# The exciton binding energies of crystals that contain oxygen as calculated

I used VASP 6.6.1 with G0W0+BSE to calculate the exciton binding energies of 10 crystals that contain oxygen. The table collects the results. I had relaxed the crystal structures with HSE06 before these calculations. I did not calculate the mean atomic mass. It follows directly from the formula of each crystal.

```
crystal               binding energy of the lowest direct exciton (eV)  mean atomic mass (u)
TiGeO4 (I-4)                                                      2.29                 30.75
Na2CO3 (P6_3/mmc)                                                 1.91                 17.66
NaLiCO3 (P6_3/mmc)                                                1.65                 14.99
Na2InH4ClO4 (P4/nmm)                                              1.41                 22.02
Na2InH4BrO4 (P4/nmm)                                              1.20                 25.73
Zr2SiGeO8 (I-4m2)                                                 0.99                 34.26
BaSrScBiO6 (R3)                                                   0.60                 57.49
LiTaO3 (R3c)                                                      0.57                 47.18
CaTiO3 (I4/mcm)                                                   0.49                 27.19
Ta2O5 (C2/c)                                                      0.49                 63.13
```

For the crystals that contain sodium, 4 in all, the exciton binding energy averages 1.54 eV, while the others average 0.91 eV. Where the exciton binding energy is larger, the mean atomic mass tends to be lower. The tendency does not hold for TiGeO4 and Na2InH4ClO4. The exciton binding energy of TiGeO4 is larger (2.29 eV against 1.41 eV), but its mean atomic mass (30.75 u) is higher than that of Na2InH4ClO4 (22.02 u).